Table of band gaps: crystals of space group P4mm

For 7 crystals of space group P4mm I calculated the band gaps with revTPSS, using VASP 6.6.1. The results are in the table. I did not relax the structures with the method used for these numbers. They were relaxed with r2SCAN first. The mean atomic mass column comes straight from the formula, not from the calculations. Some of these crystals exist only on paper, and calculations of this kind cannot show which of them can be made.

| crystal | mean atomic mass (u) | band gap (eV) |
|---|---|---|
| WSeO6 | 44.85 | 0.6 |
| PbTiO3 | 60.61 | 1.9 |
| WSO6 | 38.99 | 1.5 |
| WTeO6 | 50.93 | 1.1 |
| Al5Ni3CuRh | 47.74 | 0.0 |
| In5CuAgSn | 108.03 | 0.0 |
| TiMoCN | 42.46 | 0.0 |

I see no clear relation between band gap and mean atomic mass in this table. Going down the group in the series WSO6 1.5 eV, WSeO6 0.6 eV, WTeO6 1.1 eV, the band gap neither rises nor falls all the way. Taking only the 4 crystals that contain oxygen, I get a mean band gap of 1.3 eV, against 0.0 eV for all other entries.